**Crystals that contain nickel and their maximum zone-centre phonon frequency without LO shift, transverse speed of sound and bulk modulus**

The table below lists the maximum zone-centre phonon frequency without LO shift, transverse speed of sound and bulk modulus of 15 crystals that contain nickel, as calculated with MEAM in LAMMPS 22 Jul 2025.

```
crystal	structure	max. phonon at Γ, no LO shift (cm⁻¹)	transverse speed of sound (km/s)	bulk modulus (GPa)
AlNi	CsCl type	307	3.48	158.78
Fe7Ni2	P-31m	251	2.51	174.06
CrFeNi2	P4mm	271	2.69	176.88
MnFe2Ni5	Cmmm	288	2.89	178.24
CrNi3	P-6m2	281	2.94	181.61
MnFeCoNi5	Pmm2	304	3.08	185.75
Ni3Pd	Cmmm	291	2.83	186.85
MnCoNi6	Pmm2	296	3.09	187.02
Ni5Pd2	C2/m	259	2.68	187.79
NiPd	P4/mmm	244	2.52	187.91
MnCo2Ni	Pmm2	286	2.93	188.17
NiPd5	P-3m1	226	2.17	193.01
FeCo2Ni2	C2/m	316	3.05	203.18
CoNi2	CdI2 type	278	3.23	209.36
Fe8Co7Ni	P4/mmm	286	3.06	209.90
```

Of the crystals listed, Fe8Co7Ni has the highest bulk modulus, 209.90 GPa, and AlNi the lowest, 158.78 GPa. Knowing the bulk modulus of a crystal in this table does not allow a reliable estimate of its maximum zone-centre phonon frequency without LO shift.